## Mean nearest-neighbour distance and minimum direct gap across sheets that contain arsenic, calculated values

This memo covers 11 sheets that contain arsenic. For each one the table gives the mean nearest-neighbour distance and minimum direct gap, calculated with r2SCAN in VASP.

| crystal | mean nearest-neighbour distance (Å) | minimum direct gap (eV) |
|---|---|---|
| B2AsN | 1.5940 | 1.548 |
| BAs | 1.9450 | 0.983 |
| PtAsF | 2.3389 | 2.356 |
| GeAsSe | 2.3950 | 2.248 |
| NbAsSe4 | 2.4997 | 0.741 |
| TaAsSe4 | 2.5112 | 0.735 |
| PbAsSe | 2.5502 | 0.980 |
| BiAs3Te3Se3 | 2.6799 | 0.855 |
| BiAs5Te7Se2 | 2.6855 | 0.751 |
| AsTeCl | 2.7411 | 2.280 |
| SbAsTeSe2 | 2.8102 | 1.116 |

No crystal in the table exceeds PtAsF in minimum direct gap (2.356 eV), and none falls below TaAsSe4 (0.735 eV). I see no clear relation between mean nearest-neighbour distance and minimum direct gap in this table. The 7 crystals that contain selenium have a mean minimum direct gap of 1.061 eV. For the others the mean is 1.792 eV.